### Comparing density and volume per atom among crystals of space group Cm

Here we look at 15 crystals of space group Cm. Their density and volume per atom, as listed below, are results of calculations with PET-MAD-S 1.6, performed in UPET 0.3.1.

```
crystal        density (g/cm³)  volume per atom (Å³)
SiGeO4                     2.5                  18.5
CuCNO                      3.3                  13.3
Al3Ga3P2N4                 4.2                  13.5
Al4GaSb3As2                4.3                  26.7
Al2GaBAs4                  4.3                  20.8
TiNbO4                     4.5                  12.6
ZnCd2TeS2                  5.1                  26.2
AlGa2InSb2As2              5.1                  27.3
AlGa3As2N2                 5.2                  16.4
GaIn5As6                   5.5                  27.4
Hf2WMoO10                  7.0                  13.5
HfPt2TeSe3S2               7.6                  24.3
Zr4HfC2N3                  8.1                  12.4
AuHgPbAs2                 10.1                  24.8
Ta3Nb3C2N4                11.5                  10.8
```

- Knowing the volume per atom of a crystal in this table does not allow a reliable guess at its density.
- The density of a crystal is its mean atomic mass divided by its volume per atom. With the mass in u and the volume in Å³, multiplying the result by 1.6605 gives the density in g/cm³.
- Averaged over the 5 crystals that contain nitrogen, the volume per atom comes to 13.3 Å³, compared with 22.2 Å³ for the others.
- A similar volume per atom does not imply a similar density, as CuCNO (13.3 Å³, 3.3 g/cm³) and Hf2WMoO10 (13.5 Å³, 7.0 g/cm³) show.
- Among these crystals, the volume per atom is largest for GaIn5As6 and smallest for Ta3Nb3C2N4, with values of 27.4 Å³ and 10.8 Å³ respectively.